Results on distance to the site's neighbours, change in volume per atom and substitution energy for point defects in crystals that contain calcium

The table below lists the distance to the site's neighbours, change in volume per atom and substitution energy of 12 point defects in crystals that contain calcium, as calculated with PBE in the unnamed plane-wave code.

```
crystal    crystal structure                                                               defect  mean distance to neighbours (Å)  change in volume (%)  substitution energy (eV)
CaHgGeSe3                P-6                                           Ga-doped, cell of 36 atoms                            2.341                -1.795                    -0.687
Ba2CaMoO6               I4/m                                           La-doped, cell of 30 atoms                            2.930                -1.000                    -0.600
CaCoAgAs2              I-4m2                                           Ni-doped, cell of 30 atoms                            2.560                 0.045                    -0.531
Ca2NbBiO6               Amm2                                           Ta-doped, cell of 40 atoms                            1.862                 0.064                    -0.405
CaSi2                   R-3m                                           La-doped, cell of 24 atoms                            3.111                 0.427                    -0.301
CaSiGe                   R3m                                           As-doped, cell of 36 atoms                            2.583                 0.153                    -0.220
Ca2In2O5                Ima2                                           Ge-doped, cell of 36 atoms                            1.821                -0.382                     0.149
CaTe               rock salt                                           Br-doped, cell of 32 atoms                            3.250                -1.029                     0.293
KCaCO3F                P-6m2                                           Na-doped, cell of 28 atoms                            2.804                -2.359                     0.403
CsCaCl3                 Cmmm  Lu-doped, −1.5% biaxial strain in the (110) plane, cell of 30 atoms                            2.632                -0.513                     2.630
SrCaTi2O6              I-42m                                           Na-doped, cell of 40 atoms                            2.779                -0.463                     4.453
CaMnF4                I4/mcm                                           In-doped, cell of 24 atoms                            2.459                 2.512                     5.963
```

Among all entries, the substitution energy is highest for In-doped CaMnF4, with 5.963 eV, and lowest for Ga-doped CaHgGeSe3, with -0.687 eV. The values of distance to the site's neighbours and substitution energy do not appear to be related in any systematic way here. As-doped CaSiGe and Lu-doped CsCaCl3 show that a similar distance to the site's neighbours need not imply a similar substitution energy: their distances to the site's neighbours are 2.583 Å and 2.632 Å, their substitution energies -0.220 eV and 2.630 eV. Each defect is taken to be neutral, and its energy refers to exchange of atoms with the pure elements.